# A table of electron affinity, minimum direct gap and ionisation energy for films that contain tellurium

For this part of the report we calculated the electron affinity, minimum direct gap and ionisation energy of 13 films that contain tellurium using LDA in SIESTA 5.4.2, and the results are collected in the table. All crystal structures come from an earlier relaxation with r2SCAN.

```
crystal             crystal structure    film  electron affinity (eV)  minimum direct gap (eV)  ionisation energy (eV)
MgHgTe2(11-20)                    R3m   6.9 Å                    3.95                     1.50                    5.45
ZnCdTe2(11-20)                   P3m1   8.8 Å                    3.77                     1.83                    5.60
Sc2GeTe3Se(010)                  Imm2  11.6 Å                    4.43                     0.76                    4.84
Zn2HgTe3(11-20)                  P3m1   4.4 Å                    3.41                     2.15                    5.56
MgCd4Te4S(010)                     Cm   9.1 Å                    4.04                     1.68                    5.72
Pb2TeSe(110)                     P4mm   9.5 Å                    4.28                     0.62                    4.90
TlAgTe(010)                      Pnma   7.3 Å                    4.00                     0.68                    4.63
Pb4TeSeS2(100)                   C2/m   7.0 Å                    4.88                     0.49                    5.30
MgTe(001)                   rock salt  11.9 Å                    4.55                     0.96                    5.22
MgZn2Cd2Te5(11-20)                R3m   6.7 Å                    3.62                     1.85                    5.47
CdHg2Te3(11-20)                  P3m1   4.6 Å                    3.69                     1.74                    5.43
Mg2Zn2CdTe5(010)                 Imm2   4.4 Å                    3.47                     2.31                    5.78
MgZnCd3Te5(11-20)                 R3m   9.0 Å                    3.82                     1.70                    5.52
```

The minimum direct gap ranges from 0.49 eV for Pb4TeSeS2(100) up to 2.31 eV for Mg2Zn2CdTe5(010). When we compare the electron affinity with the minimum direct gap, we see that a larger electron affinity usually comes with a smaller minimum direct gap. One case that goes against this is MgTe(001) compared with Pb2TeSe(110). With an electron affinity of 4.55 eV against 4.28 eV, MgTe(001) has the larger electron affinity, but its minimum direct gap of 0.96 eV is larger than the 0.62 eV of Pb2TeSe(110). Although MgHgTe2(11-20) and TlAgTe(010) are very close in electron affinity, at 3.95 eV and 4.00 eV, their minimum direct gaps of 1.50 eV and 0.68 eV are far apart.